Crystals that contain oxygen compared by effective electron mass and bulk modulus

Listed are 10 crystals that contain oxygen together with their effective electron mass and bulk modulus. The values were calculated in VASP with PBE. The mean atomic mass in the table is not a result of the calculations but follows directly from the chemical formula.

```
crystal            electron mass (mₑ)  bulk modulus (GPa)  mean atomic mass (u)
NaLiN2O6 (R-3)                   2.93                  32                  15.4
RbLiSO4 (P6_3)                   0.57                  34                  26.9
Na4SeSO8 (F222)                  0.70                  39                  23.6
AlGaN2O8 (C2)                    0.64                  45                  21.1
NaLiMgC2O6 (R3)                  1.31                  50                  15.8
TiSi2GeN4O2 (P1)                 2.00                 101                  26.5
SrAs2O6 (P-31m)                  0.45                 110                  37.1
LuSbO4 (P2_12_12)                0.34                 150                  60.1
SiGeSn2O8 (Pmmm)                 0.21                 195                  38.8
Hf2GeSnO8 (Immm)                 0.32                 196                  56.4
```

The highest bulk modulus in the table belongs to Hf2GeSnO8 (196 GPa), the lowest to NaLiN2O6 (32 GPa). Taken as a whole, the data suggest that a higher mean atomic mass is usually accompanied by a higher bulk modulus. An exception is RbLiSO4 compared with NaLiMgC2O6: its mean atomic mass is higher, 26.9 u against 15.8 u, yet its bulk modulus, 34 GPa, is lower than the 50 GPa of NaLiMgC2O6. A similar mean atomic mass does not imply a similar bulk modulus: RbLiSO4 and TiSi2GeN4O2, at 26.9 u and 26.5 u, have bulk modulus values of 34 GPa and 101 GPa.